We consider 9 crystals that contain gold. Their elastic constant C44, volume per atom and Poisson's ratio were calculated with UPET 0.3.1 at the PET-OMat-S level and are listed below.

```
crystal	structure	C44 (GPa)	volume per atom (Å³)	Poisson's ratio
Fe2Co3Au3	P4mm	66	13.96	0.355
GaAuRe2	P4/mmm	155	15.31	0.336
In2Ni3Au	P6/mmm	32	17.19	0.350
Co5AuSn6	P-3m1	61	18.24	0.332
LuScGaAu	F-43m	37	20.84	0.350
In2Au2Bi	P3m1	4	25.83	0.445
In2Au2SnSb	R3m	6	25.85	0.451
AuSnBi	P3m1	13	27.51	0.419
AuSn2Sb	P-3m1	13	27.60	0.419
```

The elastic constant C44 and the Poisson's ratio tend to move in opposite directions: where the elastic constant C44 is higher, the Poisson's ratio is usually lower. An exception is Fe2Co3Au3. Its elastic constant C44 of 66 GPa exceeds the 32 GPa of In2Ni3Au, but its Poisson's ratio, 0.355, is higher than that of In2Ni3Au, 0.350. Of the crystals listed, In2Au2SnSb has the highest Poisson's ratio, 0.451, and Co5AuSn6 the lowest, 0.332.